The table below lists the electronic permittivity, band gap and birefringence of 10 crystals that contain oxygen, as calculated with PBEsol in Quantum ESPRESSO 7.5.

| crystal | electronic relative permittivity | band gap (eV) | birefringence, extraordinary less ordinary index |
|---|---|---|---|
| HfTiO4 (P321) | 2.766 | 3.589 | -0.005 |
| Na3BrO (Pm-3m) | 3.260 | 1.925 | 0.000 |
| CsAlO2 (Fd-3m) | 3.317 | 4.393 | 0.000 |
| Y2O3 (P6/mmm) | 3.524 | 1.788 | 0.269 |
| Mg4SO3 (Pm-3m) | 3.987 | 3.733 | 0.000 |
| RbNbO3 (P4mm) | 4.267 | 1.654 | -0.356 |
| ZrHfO4 (P-4m2) | 5.306 | 4.262 | -0.114 |
| Ba2HfTiO6 (Fm-3m) | 5.498 | 2.473 | 0.000 |
| HfTiO4 (P4/nbm) | 5.983 | 3.026 | 0.140 |
| HfGeO3 (cubic perovskite) | 8.182 | 1.447 | 0.000 |

The birefringence is highest for Y2O3, at 0.269, and lowest for RbNbO3, at -0.356. For this set, the birefringence and the electronic permittivity appear to be unrelated.

As is usual for PBEsol, the calculated band gaps are expected to be smaller than measured values.